For 17 crystals of space group P4mm I ran SevenNet-0 calculations in SevenNet. The table gives the resulting mean nearest-neighbour distance, minimum optical phonon frequency and maximum zone-centre phonon frequency without LO shift.

| crystal | mean nearest-neighbour distance (Å) | min. optical phonon at Γ (cm⁻¹) | max. phonon at Γ, no LO shift (cm⁻¹) |
|---|---|---|---|
| ZnCrGaFe | 2.5274 | 131.36 | 195.9 |
| TiTaW2 | 2.7450 | 78.88 | 216.9 |
| Co2NiAg | 2.4717 | 94.77 | 266.0 |
| NiPdSiGe | 2.4865 | 59.23 | 277.7 |
| Fe2Co2NiPt | 2.4704 | 78.76 | 278.3 |
| AlGaCoRu | 2.5103 | 109.69 | 297.2 |
| ZrAlCuAg | 2.6692 | 104.05 | 300.9 |
| Al3CoNiPt | 2.5201 | 47.99 | 323.7 |
| LaInAg2Se2O2 | 2.5165 | -30.99 | 407.8 |
| SrRu2PbO6 | 2.1210 | -93.08 | 493.1 |
| PbZrO3 | 2.1564 | -50.49 | 533.7 |
| SrCaZrSnO6 | 2.1676 | -84.41 | 746.6 |
| ZrHfPb2O6 | 2.1552 | -52.00 | 751.4 |
| Ca2ZrTiO6 | 2.0023 | 89.75 | 782.9 |
| HfSi3CN3 | 1.8773 | -432.69 | 875.2 |
| WMoO6 | 1.8556 | -66.41 | 923.8 |
| CrMoO6 | 1.7232 | -195.77 | 1044.7 |

- TiTaW2 has the largest mean nearest-neighbour distance in the table, 2.7450 Å. CrMoO6 has the smallest, 1.7232 Å.
- Where the maximum zone-centre phonon frequency without LO shift is higher, the mean nearest-neighbour distance is mostly smaller.
- Compare ZrAlCuAg and Co2NiAg. The maximum zone-centre phonon frequency without LO shift of ZrAlCuAg is higher (300.9 cm⁻¹ against 266.0 cm⁻¹), but its mean nearest-neighbour distance, 2.6692 Å, is larger than that of Co2NiAg, 2.4717 Å.

Negative values in the table stand for imaginary frequencies. Where one appears, I take the structure to be unstable in this form.